### Point defects in crystals that contain selenium: maximum gap near the Fermi level, outward shift of the neighbours and defect formation energy

We calculated the maximum gap near the Fermi level, outward shift of the neighbours and defect formation energy of 16 point defects in crystals that contain selenium with PBEsol, using GPAW, and the results are listed below.

<table>
<tr><th>crystal</th><th>crystal structure</th><th>defect</th><th>max. gap near the Fermi level (eV)</th><th>mean outward shift of neighbours (Å)</th><th>defect formation energy (eV)</th></tr>
<tr><td>CaSe</td><td>rock salt</td><td>Ca vacancy, cell of 31 atoms</td><td>2.042</td><td>0.05</td><td>2.589</td></tr>
<tr><td>MoSeS</td><td>–</td><td>Se-on-S antisite, sheet, cell of 36 atoms</td><td>1.688</td><td>0.01</td><td>0.358</td></tr>
<tr><td>Al5Ga3Te4Se4</td><td>–</td><td>Al-on-Ga antisite (next to 1 Al and 3 Se), sheet, cell of 32 atoms</td><td>1.302</td><td>-0.01</td><td>-0.131</td></tr>
<tr><td>Zn2Cd2SeS3</td><td>P3m1</td><td>S-on-Se antisite, cell of 32 atoms</td><td>0.867</td><td>-0.08</td><td>-0.302</td></tr>
<tr><td>PbBi2Se4</td><td>–</td><td>Bi vacancy, sheet, cell of 27 atoms</td><td>0.850</td><td>0.26</td><td>2.556</td></tr>
<tr><td>Mo4Se7S</td><td>–</td><td>Mo vacancy (next to 6 Se), sheet, cell of 35 atoms</td><td>0.813</td><td>-0.10</td><td>6.283</td></tr>
<tr><td>ZnIn2Se4</td><td>I-4</td><td>In-on-Zn antisite, cell of 35 atoms</td><td>0.811</td><td>0.16</td><td>0.966</td></tr>
<tr><td>ZnCdTeSe</td><td>R3m</td><td>Se-on-Te antisite, cell of 28 atoms</td><td>0.678</td><td>-0.13</td><td>-0.373</td></tr>
<tr><td>Ge2SeS</td><td>–</td><td>Ge-on-Se antisite, sheet, cell of 32 atoms</td><td>0.606</td><td>-0.11</td><td>2.062</td></tr>
<tr><td>Cd2SeS</td><td>P-4m2</td><td>S-on-Se antisite, +3% biaxial strain in the (001) plane, cell of 32 atoms</td><td>0.562</td><td>-0.09</td><td>-0.120</td></tr>
<tr><td>BiSb3Te2Se4</td><td>–</td><td>Se vacancy (site 1 of 4), sheet, cell of 19 atoms</td><td>0.463</td><td>-0.03</td><td>1.370</td></tr>
<tr><td>Bi4Te5Se</td><td>–</td><td>Te vacancy (site 2 of 3), sheet, cell of 19 atoms</td><td>0.457</td><td>-0.08</td><td>1.236</td></tr>
<tr><td>Li4PbSe2I2</td><td>P4/mmm</td><td>Pb-on-Se antisite, cell of 36 atoms</td><td>0.442</td><td>0.15</td><td>3.999</td></tr>
<tr><td>GaInTeSe</td><td>–</td><td>Ga vacancy, sheet, cell of 35 atoms</td><td>0.414</td><td>-0.56</td><td>1.218</td></tr>
<tr><td>Na3AlGeSe</td><td>Ima2</td><td>Na vacancy (6-fold site), cell of 23 atoms</td><td>0.413</td><td>0.04</td><td>1.116</td></tr>
<tr><td>Bi2Sb2Te5Se</td><td>–</td><td>Te-on-Sb antisite (next to 6 Te), sheet, cell of 20 atoms</td><td>0.297</td><td>0.08</td><td>0.960</td></tr>
</table>

The Bi vacancy in PbBi2Se4 comes out on top in outward shift of the neighbours, at 0.26 Å, while the Ga vacancy in GaInTeSe sits at the bottom with -0.56 Å. In this table there is no clear relation between defect formation energy and outward shift of the neighbours. Compare the Te vacancy in Bi4Te5Se and the Ga vacancy in GaInTeSe. Their defect formation energy is close (1.236 eV versus 1.218 eV), while their outward shift of the neighbours is not (-0.08 Å versus -0.56 Å).

The defects are neutral, and their energies are for atoms exchanged with the pure elements.